The table listed the minimum optical phonon frequency, maximum zone-centre phonon frequency without LO shift and density of 14 crystals of space group C2, calculated with PET-OMAD-S in UPET 0.3.1. The column of mean atomic masses was obtained from the formulas, not from the calculations.

```
crystal     min. optical phonon at Γ (cm⁻¹)  max. phonon at Γ, no LO shift (cm⁻¹)  density (g/cm³)  mean atomic mass (u)
Sb4Te3Se3                             30.77                                 183.4             6.30                 110.7
Hf2SiGe3                              94.92                                 309.0             9.87                 100.5
Ta3SiGe5                             100.26                                 350.1            11.08                 103.8
HfTiSi2Ge2                           115.61                                 357.4             7.56                  71.3
TaSi5Ge6                              59.53                                 384.7             4.76                  63.1
TiNbSi3Ge                            151.01                                 389.6             5.68                  49.6
TaNb3P4                              124.06                                 391.2             7.79                  72.9
Si5Ge6Sn                              62.17                                 393.3             4.32                  57.9
TiTaSi3Ge                            138.91                                 394.9             7.37                  64.3
TaNb2P3                              109.56                                 395.8             8.19                  76.6
TiVSi3Ge                             160.66                                 426.1             5.22                  42.6
Cu2NCl                                93.75                                 573.2             5.21                  44.1
Li2HfMoO6                             71.65                                 744.9             5.30                  38.4
V2CuBiO7                              40.62                                 820.5             5.52                  44.2
```

A higher maximum zone-centre phonon frequency without LO shift mostly went together with a lower mean atomic mass. The tendency did not hold for TaNb2P3 and TaSi5Ge6. With a higher maximum zone-centre phonon frequency without LO shift (395.8 cm⁻¹ against 384.7 cm⁻¹), TaNb2P3 nevertheless had the higher mean atomic mass of the two (76.6 u against 63.1 u).